## Elastic constant C13 and elastic constant C12 of crystals of space group I4/mmm

VASP calculations at the PBEsol level supplied the elastic constant C13 and elastic constant C12 of the 16 crystals of space group I4/mmm collected here.

| crystal | C13 (GPa) | C12 (GPa) |
|---|---|---|
| Ti2In | 81 | 23 |
| KLiO | 18 | 27 |
| BaZn2P2 | 36 | 20 |
| SrCu2Se2 | 48 | 26 |
| Sr2ZnN2 | 38 | 35 |
| Ta2VC3 | 126 | 247 |
| ZrPb3 | 44 | 96 |
| NbAs2 | 77 | 111 |
| Sc4InN5 | 117 | 90 |
| Li2PdH4 | 8 | 6 |
| Mg2ZnN2 | 47 | 20 |
| KO2 | 6 | 31 |
| Rb2NiO2 | 19 | 20 |
| TlPd3 | 155 | 124 |
| Ca2ZnN2 | 44 | 35 |
| TaNi2Si2 | 172 | 188 |

The highest elastic constant C13 in the table belongs to TaNi2Si2, at 172 GPa, and the lowest elastic constant C13 to KO2, at 6 GPa. In most rows, elastic constant C13 and elastic constant C12 move together: a higher elastic constant C13 usually comes with a higher elastic constant C12.

One pair that goes against it is Mg2ZnN2 and KO2. Although Mg2ZnN2 has the higher elastic constant C13, 47 GPa compared with 6 GPa, its elastic constant C12 of 20 GPa is lower than the 31 GPa of KO2. Averaged over the 3 crystals that contain oxygen, the elastic constant C13 comes to 14 GPa. For the others it is 76 GPa.